Point defects in crystals that contain aluminium and their calculated distance to the site's neighbours, substitution energy and change in volume per atom

I ran PET-MAD-S 1.6 calculations in UPET for 10 point defects in crystals that contain aluminium, and the table gives the resulting distance to the site's neighbours, substitution energy and change in volume per atom.

| crystal | crystal structure | defect | mean distance to neighbours (Å) | substitution energy (eV) | change in volume (%) |
|---|---|---|---|---|---|
| AlGaO3 | R3c | Sn-doped, cell of 40 atoms | 2.047 | 5.1 | 3.0 |
| AlGa3PN3 | P3m1 | Hg-doped, cell of 32 atoms | 2.267 | 2.9 | 2.4 |
| InAlN2 | Cm | C-doped, cell of 32 atoms | 2.058 | 3.8 | 0.8 |
| AlGa7Pt4 | P-43m | Cd-doped, cell of 48 atoms | 2.731 | 0.6 | 0.8 |
| Al2InP3 | P3m1 | Cd-doped, −2.4% biaxial strain in the (0001) plane, cell of 24 atoms | 2.484 | 0.8 | 0.2 |
| Al10WMo | P312 | Ga-doped, cell of 36 atoms | 2.775 | 0.4 | 0.0 |
| InAlSb2 | P3m1 | Si-doped, −1.2% biaxial strain in the (0001) plane, cell of 36 atoms | 2.655 | 1.2 | -0.2 |
| TiAl | P4/mmm | Si-doped, cell of 32 atoms | 2.807 | -0.3 | -0.8 |
| YAl4GaN6 | Cm | Si-doped, cell of 24 atoms | 1.832 | 1.2 | -0.8 |
| AlGa2In2As5 | R3m | Zn-doped, cell of 30 atoms | 2.425 | 0.3 | -1.9 |

Si-doped TiAl shows the lowest substitution energy (-0.3 eV), and Sn-doped AlGaO3 the highest (5.1 eV). Crystals with a higher substitution energy tend to have a smaller distance to the site's neighbours, although the trend is not strict. One departure from the trend: C-doped InAlN2 has a higher substitution energy than Si-doped YAl4GaN6 (3.8 eV versus 1.2 eV), while its distance to the site's neighbours is larger (2.058 Å versus 1.832 Å). Cd-doped AlGa7Pt4 and Zn-doped AlGa2In2As5 do not follow the tendency either. For Cd-doped AlGa7Pt4 the substitution energy is higher (0.6 eV, as opposed to 0.3 eV for Zn-doped AlGa2In2As5), whereas its distance to the site's neighbours is larger, 2.731 Å compared with 2.425 Å. The defect energies are for neutral defects, with atoms exchanged against the pure elements.